Change in volume per atom and distance to the site's neighbours of point defects in crystals that contain selenium: calculated values

This exercise uses calculated data for 16 point defects in crystals that contain selenium. The table gives change in volume per atom and distance to the site's neighbours, obtained with PBE+D3(BJ) in VASP.

| crystal | crystal structure | defect | change in volume (%) | mean distance to neighbours (Å) |
|---|---|---|---|---|
| Bi2Se3 | Pnma | 6.25% Cr | -1.215 | 2.863 |
| ReMo3Se3S5 | Pm | As-doped, cell of 24 atoms | -0.352 | 2.548 |
| NbSeS | P-6m2 | As-doped, cell of 24 atoms | -0.629 | 2.588 |
| Hf3SeS5 | P3m1 | 5% Bi | 1.878 | 2.987 |
| SbSeI | Pnma | 25% Mg | -0.112 | 2.760 |
| WSe2 | P6_3/mmc | 6.25% Br, +1% biaxial strain in the (0001) plane | 0.050 | 2.634 |
| W4SeS7 | Pm | 12.5% Ga | 1.698 | 2.446 |
| WMoSe4 | P-3m1 | In-doped, cell of 36 atoms | 2.119 | 2.737 |
| InSe | P-6m2 | 6.25% As | -0.679 | 2.608 |
| Sb6Te8Se | Cm | 12.5% As | -3.883 | 2.963 |
| BiSe | P-3m1 | 5.56% Pb | -0.300 | 3.059 |
| ZrSnSe2S2 | P3m1 | 25% As | 0.915 | 2.811 |
| HfSe2 | CdI2 type | P-doped, −0.75% biaxial strain in the (0001) plane, cell of 27 atoms | -1.393 | 2.529 |
| TaNbSe2S2 | P3m1 | 25% Br | 1.003 | 2.647 |
| W2Mo2Se3S5 | P3m1 | Sb-doped, cell of 36 atoms | 2.479 | 2.601 |
| GaInSe2 | P-6m2 | 25% Ge | 1.409 | 2.527 |

The largest change in volume per atom in the table belongs to Sb-doped W2Mo2Se3S5, at 2.479 %. The smallest belongs to Sb6Te8Se with 12.5% As, at -3.883 %. Plotting the change in volume per atom against the distance to the site's neighbours would give a scattered picture. In this table the two show no clear connection.